PBE+D3(BJ) calculations in GPAW 26.7.0 supply the band gap, mean nearest-neighbour distance and density for the 11 crystals that contain phosphorus of this table. The mean atomic mass is not a calculated result but follows from the formula.

```
crystal,band gap (eV),mean nearest-neighbour distance (Å),mean atomic mass (u),density (g/cm³)
In2W2PC (Amm2),0.0,2.42,107,10.71
GaInSbP (P3m1),0.0,2.50,84,5.17
Ga2SbP (P3m1),0.0,2.45,73,4.95
AsPSe3 (C2/m),0.3,2.47,69,5.25
GaIn2P3 (P3m1),0.6,2.46,65,4.55
CaMgPI (R3m),1.8,2.80,56,3.58
Al2Ga3As3P2 (Cm),1.4,2.39,55,4.15
B4Sb3P (P-43m),0.8,2.10,55,5.73
NbPCl (P3m1),0.0,2.49,53,4.70
Be2PI (R3m),1.2,2.18,44,3.68
Al2AsP (Pmn2_1),1.3,2.38,40,3.08
```

A higher density mostly goes with a smaller band gap. B4Sb3P has a higher density than NbPCl (5.73 g/cm³ against 4.70 g/cm³). Its band gap, at 0.8 eV, is nevertheless larger than the 0.0 eV of NbPCl. The 3 crystals that contain indium have a mean band gap of 0.2 eV. The others average 0.8 eV.